Calculated values of net spin moment per atom and band gap on the k-point mesh follow for 7 crystals that contain caesium. Method: r2SCAN. Program: VASP. Before these calculations, each structure was relaxed using PBE+U. A gap below 0.1 eV counts as zero. The column of mean atomic mass needs no calculation, only the formula.

```
crystal	mean atomic mass (u)	net moment per atom (μB)	gap on the k-point mesh (eV)
CsKMn2F6 (P4/mmm)	39.6	0.000	3.9
CsRbCo2F8 (P4/nmm)	40.7	0.000	1.3
CsRb2Co2F9 (P6_3/mmc)	42.3	0.571	0.8
Cs4BaNi3F12 (R-3m)	53.7	0.300	3.3
Cs4K2Ni2O5 (C2/m)	62.1	0.000	1.1
Cs3Mn2O4 (Fddd)	63.6	1.000	0.0
Cs3Fe2O4 (Cmcm)	63.8	0.778	0.7
```

As a rule, though with exceptions, a crystal with a larger band gap on the k-point mesh here has a smaller net spin moment per atom. Cs4BaNi3F12 goes against this. Its band gap on the k-point mesh is larger than that of Cs4K2Ni2O5 (3.3 eV against 1.1 eV), yet its net spin moment per atom is larger (0.300 μB against 0.000 μB). Taking the 3 crystals that contain oxygen, the net spin moment per atom averages 0.593 μB, against 0.218 μB for the remainder. Calculations of this kind do not show whether all of these crystals can be made. Some exist only on paper.